For 13 crystals that contain niobium, densities of states near the Fermi level were calculated with PBEsol in GPAW 26.7.0. The table sums up what came out. The geometries were taken as relaxed with LDA, a different method from the one used for these results. The average atomic mass needs no calculation of this kind, since the formula fixes it.

| crystal | mean atomic mass (u) | DOS within 0.2 eV of the Fermi level (states/eV per atom) |
|---|---|---|
| Nb2W2Mo (C2/m) | 130 | 0.51 |
| NbMo7 (C2/m) | 96 | 0.57 |
| NbAlRu2 (Heusler) | 81 | 0.09 |
| ZrNbSiGe (Pmm2) | 71 | 0.48 |
| Hf2Nb3N5 (P-6m2) | 71 | 0.35 |
| NbAlCo6 (P4/mmm) | 59 | 1.21 |
| NbSi2 (I4/mmm) | 50 | 0.31 |
| Nb2S5 (Cmmm) | 49 | 0.58 |
| Nb2S5 (I4/mmm) | 49 | 0.45 |
| Ti2Nb3N5 (P-6m2) | 44 | 0.48 |
| NbCrN2 (R-3m) | 43 | 0.49 |
| Ti3NbC4 (P-43m) | 36 | 0.40 |
| NbSiO4 (Cmmm) | 31 | 0.20 |

Of all the crystals listed, NbAlCo6 has the highest density of states near the Fermi level (1.21 states/eV per atom) and NbAlRu2 the lowest (0.09 states/eV per atom). We could not find any clear link between mean atomic mass and density of states near the Fermi level in these results.